## Computed change in volume per atom and distance to the site's neighbours of point defects in crystals that contain arsenic

Let's start with the table. It holds the change in volume per atom and distance to the site's neighbours of 10 point defects in crystals that contain arsenic, all computed with PET-OMAD-S in UPET.

```
crystal     crystal structure                      defect  change in volume (%)  mean distance to neighbours (Å)
In4SbAs3                P-43m  Se-doped, cell of 32 atoms                  −0.8                            2.738
Ga3SbAsP                 P3m1                    8.33% Sn                   2.2                            2.668
BeSnAs2                 I-42d                      10% In                  −0.1                            2.615
Ta2AsP                   Imm2                      10% Nb                   0.1                            2.566
In8As5N3                I-4m2  Si-doped, cell of 32 atoms                  −0.3                            2.564
GaInAs2                 P-4m2  Ge-doped, cell of 32 atoms                   0.1                            2.500
ZnSnAs2                 I-42d  Au-doped, cell of 32 atoms                   0.6                            2.491
GaAlAs2                    C2                    16.7% Zn                   0.0                            2.437
Ga4In2AsP5                 Pm                      10% Ge                   1.1                            2.423
Ga3SbAs2                 P3m1                     12.5% C                  −5.3                            2.054
```

- The distance to the site's neighbours is largest for Se-doped In4SbAs3 (2.738 Å) and smallest for Ga3SbAs2 with 12.5% C (2.054 Å).
- If you look for a relation between the distance to the site's neighbours and the change in volume per atom here, you won't find a clear one.
- For the 5 crystals that contain gallium, the distance to the site's neighbours averages 2.416 Å, compared with 2.595 Å for the remaining ones.